# Table of work function and surface energy for films with (11-20) faces

The table below lists the work function and surface energy of 8 films with (11-20) faces. All values were calculated with PBE in Quantum ESPRESSO 7.5.

| crystal | crystal structure | film | work function (eV) | surface energy (J/m²) |
|---|---|---|---|---|
| ScTaC2(11-20) | R-3m | 6.4 Å | 3.49 | 3.0 |
| Pt(11-20) | hcp | 8.3 Å | 5.30 | 1.8 |
| CoPtO2(11-20) | R-3m | 7.1 Å | 4.61 | 1.5 |
| Li4Mg2GaAu(11-20) | R3m | 9.2 Å | 3.62 | 0.7 |
| CrAgSe2(11-20) | R3m | 5.6 Å | 5.03 | 0.5 |
| MnBi(11-20) | NiAs type | 6.5 Å | 4.11 | 0.8 |
| CoPt(11-20) | R-3m | 6.8 Å | 4.78 | 2.0 |
| Al7Cu(11-20) | R-3m | 7.1 Å | 4.03 | 1.0 |

No crystal here exceeds Pt(11-20) in work function, which reaches 5.30 eV, and none falls below ScTaC2(11-20), which comes to 3.49 eV. In these data the work function does not follow the surface energy in any evident way. A mean work function of 4.90 eV is found for the 3 crystals that contain platinum, compared with 4.06 eV for all others.